## Mean nearest-neighbour distance and maximum atomic spin moment of crystals of space group Fm-3m that contain cobalt

Below, the table shows the mean nearest-neighbour distance and maximum atomic spin moment of 7 crystals of space group Fm-3m that contain cobalt, as we calculate them with r2SCAN+rVV10 in the unnamed code. We do not calculate the mean atomic mass. We take it from the formula of each crystal.

\begin{tabular}{lrrr}
\hline
crystal & mean nearest-neighbour distance (Å) & max. spin moment of an atom (μB) & mean atomic mass (u) \\
\hline
In2Co6CN & 2.0659 & 1.2 & 60.9 \\
Fe7Co & 2.5560 & 2.9 & 56.2 \\
La2ZrCoO6 & 2.1546 & 2.6 & 52.4 \\
HfCoF6 & 1.9977 & 2.6 & 43.9 \\
CoSnF6 & 1.9696 & 2.6 & 36.5 \\
ZrCoF6 & 2.0054 & 2.6 & 33.0 \\
TiCoF6 & 1.8855 & 2.7 & 27.6 \\
\hline
\end{tabular}

The mean nearest-neighbour distance and the mean atomic mass mostly rise together: a larger mean nearest-neighbour distance usually comes with a higher mean atomic mass. The trend breaks for Fe7Co and In2Co6CN. Although the mean nearest-neighbour distance of Fe7Co is larger (2.5560 Å, compared with 2.0659 Å for In2Co6CN), the mean atomic mass of Fe7Co is lower (56.2 u, compared with 60.9 u).